Here we have 9 crystals that contain platinum. Their degree of spin polarisation near the Fermi level, net spin moment per atom and density of states near the Fermi level were computed with LDA, using SIESTA 5.4.2. The structures used here had already been relaxed with PBEsol. The formula alone gives the mean atomic mass, so that column does not depend on the calculations.

<table>
<tr><th>crystal</th><th>degree of spin polarisation (%)</th><th>net moment per atom (μB)</th><th>mean atomic mass (u)</th><th>DOS within 0.2 eV of the Fermi level (states/eV per atom)</th></tr>
<tr><td>MnAl5Co2AuPt (Pm)</td><td>22.2</td><td>0.12</td><td>70</td><td>0.47</td></tr>
<tr><td>MnFePd5Pt (Pmmm)</td><td>7.1</td><td>1.06</td><td>105</td><td>0.73</td></tr>
<tr><td>CoNiPtRu3 (P4mm)</td><td>1.9</td><td>0.16</td><td>103</td><td>1.40</td></tr>
<tr><td>Fe3NiPtIr (P4mm)</td><td>40.9</td><td>1.70</td><td>102</td><td>1.25</td></tr>
<tr><td>MnAl5Co2CuPt (Pm)</td><td>4.6</td><td>0.15</td><td>57</td><td>0.57</td></tr>
<tr><td>Al4CoCu2Pt (Cmmm)</td><td>9.7</td><td>0.03</td><td>61</td><td>0.41</td></tr>
<tr><td>MnCo2Pt5 (Cmmm)</td><td>9.7</td><td>1.01</td><td>144</td><td>1.22</td></tr>
<tr><td>FeNi5Pt2 (P4/mmm)</td><td>51.6</td><td>0.79</td><td>92</td><td>1.33</td></tr>
<tr><td>MnCoPt6 (P4/mmm)</td><td>29.8</td><td>0.89</td><td>161</td><td>1.36</td></tr>
</table>

The net spin moment per atom runs from 0.03 μB for Al4CoCu2Pt up to 1.70 μB for Fe3NiPtIr. On the whole, the net spin moment per atom follows the mean atomic mass: a crystal with a higher mean atomic mass usually has a larger net spin moment per atom. The tendency does not hold for MnCoPt6 and Fe3NiPtIr. The mean atomic mass is 161 u for MnCoPt6 and 102 u for Fe3NiPtIr, while the net spin moment per atom is 0.89 μB and 1.70 μB respectively, so the net spin moment per atom of MnCoPt6 is smaller. The mean atomic mass hardly separates CoNiPtRu3 (103 u) from Fe3NiPtIr (102 u), while the net spin moment per atom does: 0.16 μB for CoNiPtRu3, 1.70 μB for Fe3NiPtIr. A mean net spin moment per atom of 0.10 μB holds for the 3 crystals that contain aluminium, while the rest average 0.94 μB.